Calculated values: birefringence and isotopically pure lattice thermal conductivity at 300 K of crystals that contain aluminium

The following 6 crystals that contain aluminium are shown with birefringence and isotopically pure lattice thermal conductivity at 300 K. The calculations used r2SCAN and were run in the unnamed code.

\begin{tabular}{lrrr}
\hline
crystal & structure & birefringence, extraordinary less ordinary index & lattice thermal conductivity at 300 K, single isotopes (W/(m K)) \\
\hline
Al2O3 & R-3c & -0.009 & 36 \\
Mg2AlAgSe4 & I-42m & -0.056 & 3 \\
AlN & NiAs type & 0.034 & 52 \\
AlN & wurtzite & 0.046 & 333 \\
AlN & rock salt & 0.000 & 76 \\
Ba2TaAlO6 & Fm-3m & 0.000 & 9 \\
\hline
\end{tabular}

AlN (wurtzite) has the highest isotopically pure lattice thermal conductivity at 300 K in the table, 333 W/(m K). Mg2AlAgSe4 has the lowest isotopically pure lattice thermal conductivity at 300 K, 3 W/(m K). Crystals with a higher birefringence mostly have a higher isotopically pure lattice thermal conductivity at 300 K too. An exception is AlN (NiAs type). It has a higher birefringence than AlN (rock salt) (0.034 and 0.000), yet a lower isotopically pure lattice thermal conductivity at 300 K (52 W/(m K) and 76 W/(m K)). Of these crystals, 3 contain nitrogen. Their mean isotopically pure lattice thermal conductivity at 300 K is 154 W/(m K), against 16 W/(m K) for the others.